### Computed density of states near the Fermi level, distance to the site's neighbours and change in volume per atom for boron-doped crystals

The following table contains calculated density of states near the Fermi level, distance to the site's neighbours and change in volume per atom for 9 boron-doped crystals. The calculations were done with r2SCAN in VASP 6.6.1.

```
crystal   crystal structure                     defect  DOS within 0.4 eV of the Fermi level (states/eV per atom)  mean distance to neighbours (Å)  change in volume (%)
CaN2                 I4/mmm  B-doped, cell of 24 atoms                                                        0.4                            1.293                   2.6
Si5GeC4                  Cm  B-doped, cell of 30 atoms                                                        0.0                            1.965                   1.3
TaWSi2C4               P3m1  B-doped, cell of 32 atoms                                                        0.3                            2.027                   1.0
KNb4O5F              P4/mmm  B-doped, cell of 33 atoms                                                        0.3                            2.126                   1.0
Mo2C                   Pbcn  B-doped, cell of 24 atoms                                                        0.5                            2.147                   0.6
TiC               rock salt  B-doped, cell of 32 atoms                                                        0.2                            2.210                   0.8
ZrN               rock salt  B-doped, cell of 32 atoms                                                        0.3                            2.302                   1.2
Hf4C3N                 R-3m  B-doped, cell of 32 atoms                                                        0.1                            2.325                   0.7
Ag                      hcp  B-doped, cell of 36 atoms                                                        0.3                            3.006                   0.1
```

The distance to the site's neighbours and the change in volume per atom mostly move in opposite directions in this table: a larger distance to the site's neighbours usually goes with a smaller change in volume per atom. For B-doped ZrN and B-doped Mo2C, the trend is reversed: B-doped ZrN has the larger distance to the site's neighbours of the two (2.302 Å and 2.147 Å), but the change in volume per atom of B-doped ZrN (1.2 %) is larger than that of B-doped Mo2C (0.6 %). In this set, the distance to the site's neighbours is largest for B-doped Ag and smallest for B-doped CaN2.